Computed band gap, density and volume per atom of crystals that contain oxygen

We calculated the band gap, density and volume per atom of 8 crystals that contain oxygen with PBE. The calculations were run in VASP, and the results are collected in the table below. The mean atomic mass needs no calculation of this kind, since it is fixed by the formula of each crystal.

```
crystal,structure,band gap (eV),density (g/cm³),volume per atom (Å³),mean atomic mass (u)
TaHO3,R-3,2.788,6.2,12.359,46
Li2WGeO6,R-3,2.643,6.2,9.827,37
LaCoSeO2,Pmm2,0.000,6.3,16.209,62
BaSr2Ru3O9,Cmmm,0.000,6.6,12.718,51
Cr2TeO6,P4_2/mnm,0.000,5.6,10.736,36
NbO2,C2/m,0.000,5.0,13.732,42
NbWO4,Pmmm,0.000,8.1,11.643,57
ZrNbSi2O8,I-4m2,0.000,4.6,11.025,31
```

The mean atomic mass and the volume per atom tend to go together here. Where the mean atomic mass is higher, the volume per atom is mostly larger as well. Compare NbWO4 with NbO2: the mean atomic mass of NbWO4 is higher (57 u against 42 u), while its volume per atom is smaller (11.643 Å³ against 13.732 Å³). This runs against the tendency. The volume per atom ranges from 9.827 Å³ for Li2WGeO6 to 16.209 Å³ for LaCoSeO2.